**Crystals that contain oxygen: band gaps**

Listed below are the band gaps of 10 crystals that contain oxygen. The numbers come from calculations with WC as the method and Quantum ESPRESSO 7.5 as the code. Structural relaxation was not part of these runs. It had been done before, with PBE. No calculation enters the mean atomic mass, which follows from the composition given by each formula.

| crystal | structure | band gap (eV) | mean atomic mass (u) |
|---|---|---|---|
| Sr2ScVO6 | P4/mmm | 0.0 | 36.71 |
| MgTi2O5 | Pmmn | 3.1 | 25.00 |
| MgO | rock salt | 4.4 | 20.15 |
| Sr2TiRuO6 | P4/mbm | 0.0 | 42.02 |
| HfWO5 | I4mm | 1.5 | 63.19 |
| SnSiO4 | C222_1 | 2.9 | 35.13 |
| ZrTiO4 | P2_12_12 | 2.7 | 33.85 |
| Sr2PtS2O2 | Imm2 | 0.0 | 66.63 |
| Ba2Bi2O5 | P2_1/c | 2.1 | 85.85 |
| Ba2HfTiO6 | Amm2 | 2.8 | 59.70 |

In most pairs of crystals, the one with the higher mean atomic mass has the smaller band gap. Ba2Bi2O5 and Sr2ScVO6 go against this tendency: Ba2Bi2O5 has the higher mean atomic mass (85.85 u against 36.71 u), yet its band gap is larger, 2.1 eV against 0.0 eV. The tendency is broken by HfWO5 and Sr2TiRuO6 as well. Here the higher mean atomic mass belongs to HfWO5, 63.19 u as opposed to 42.02 u, whereas the band gap is larger for HfWO5 (1.5 eV) than for Sr2TiRuO6 (0.0 eV). If only the 3 crystals that contain strontium are taken, the mean band gap is 0.0 eV. For the crystals that remain it is 2.8 eV. Measured band gaps are usually larger than those calculated with WC.